# Volume per atom and net spin moment per atom of crystals that contain vanadium

The table lists volume per atom and net spin moment per atom for 7 crystals that contain vanadium. All values are calculated with r2SCAN+D3(BJ) in GPAW 26.7.0.

| crystal | volume per atom (Å³) | net moment per atom (μB) |
|---|---|---|
| VSnSe2S2 (P3m1) | 21.973 | 0.170 |
| VPt2Te3Se3 (P3m1) | 22.782 | 0.177 |
| Hf2VTe2S4 (C2/m) | 24.943 | 0.169 |
| HfTiVTe2S4 (Cm) | 22.921 | 0.222 |
| Zr2TiVS8 (P-3m1) | 20.408 | 0.083 |
| VSnSe4 (P2/m) | 23.272 | 0.183 |
| VSn3Se8 (P-3m1) | 24.508 | 0.118 |

Net spin moment per atom is largest for HfTiVTe2S4 (0.222 μB) and smallest for Zr2TiVS8 (0.083 μB). In this table, net spin moment per atom does not follow volume per atom in any clear way. Mean net spin moment per atom: 0.189 μB for the 3 crystals that contain tellurium, 0.139 μB for the rest.